**Work function, mean nearest-neighbour distance and surface energy for a set of films with (11-20) faces that contain hafnium**

The table lists the work function, mean nearest-neighbour distance and surface energy of 16 films with (11-20) faces that contain hafnium, calculated with PBEsol in the unnamed plane-wave code.

```
crystal            crystal structure   film  work function (eV)  mean nearest-neighbour distance (Å)  surface energy (J/m²)
Hf2CoCuGe2(11-20)                R3m  6.2 Å                 4.3                                2.440                   2.23
HfTiCN(11-20)                    R3m  6.3 Å                 3.5                                2.028                   3.35
ZrHf5(11-20)                   P-6m2  9.5 Å                 3.2                                2.996                   1.99
BaHfAs2(11-20)                  R-3m  6.0 Å                 3.4                                2.768                   0.97
Hf2AlN(11-20)               P6_3/mmc  7.9 Å                 3.4                                2.305                   2.29
HfMoCN(11-20)                   P3m1  7.4 Å                 4.1                                2.094                   2.90
HfTaNbC3(11-20)                 P3m1  4.8 Å                 3.9                                2.162                   3.80
Hf3N2(11-20)                    R-3m  9.6 Å                 3.2                                2.157                   2.67
ZrHfNbN3(11-20)                 P3m1  4.8 Å                 3.6                                2.150                   2.82
HfTiCo2Sb2(11-20)                R3m  6.3 Å                 4.2                                2.466                   2.02
HfNb2(11-20)                   P-3m1  7.1 Å                 4.6                                2.794                   2.07
ZrHf(11-20)                  WC type  7.9 Å                 3.2                                2.990                   1.93
ZrHfCO(11-20)                    R3m  4.9 Å                 3.6                                2.203                   2.85
Hf4BiAsP2(11-20)               P-6m2  5.6 Å                 4.1                                2.528                   1.75
ZrHfC2(11-20)                  P-6m2  8.3 Å                 3.6                                2.228                   3.63
HfP(11-20)                  P6_3/mmc  9.1 Å                 4.0                                2.500                   1.99
```

The surface energy varies without clear dependence on the work function in this table. Averaged over the 5 crystals that contain zirconium, the work function is 3.4 eV, against 3.9 eV for the rest.